Gap between filled and empty levels and maximum atomic spin moment for a set of point defects in crystals that contain silicon

We calculate the gap between filled and empty levels and maximum atomic spin moment of 7 point defects in crystals that contain silicon. We use LDA and run the calculations in GPAW 26.7.0. The table below shows the results. All structures are first relaxed with HSE06. Only then do we compute the values.

| crystal | crystal structure | defect | gap between filled and empty levels (eV) | max. spin moment of an atom (μB) |
|---|---|---|---|---|
| HfSiO4 | I4_1/amd | Ir-doped, cell of 48 atoms | 0.13 | 0.6 |
| Si2N2O | Cmc2_1 | Mo-doped, cell of 60 atoms | 0.64 | 1.4 |
| Si3Bi2O9 | P6_3/m | Ti-doped, cell of 28 atoms | 0.28 | 0.7 |
| ScSiSe3 | – | Tl-doped, sheet, cell of 40 atoms | 0.18 | 0.1 |
| SiN2 | Pa-3 | Rh-doped, cell of 48 atoms | 0.07 | 0.4 |
| BaSi2 | Pnma | F-doped, cell of 24 atoms | 0.06 | 0.1 |
| Si3Sn3N8 | C2 | Sn vacancy (site 2 of 2), cell of 27 atoms | 0.00 | 0.3 |

Crystals with a larger maximum atomic spin moment mostly have a larger gap between filled and empty levels as well. An exception is Rh-doped SiN2 against Tl-doped ScSiSe3: Rh-doped SiN2 has the larger maximum atomic spin moment of the two (0.4 μB against 0.1 μB), yet its gap between filled and empty levels of 0.07 eV is smaller than that of Tl-doped ScSiSe3 (0.18 eV). Group the crystals. Those that contain oxygen (3 of them) average 0.9 μB in maximum atomic spin moment. The remaining ones average 0.2 μB.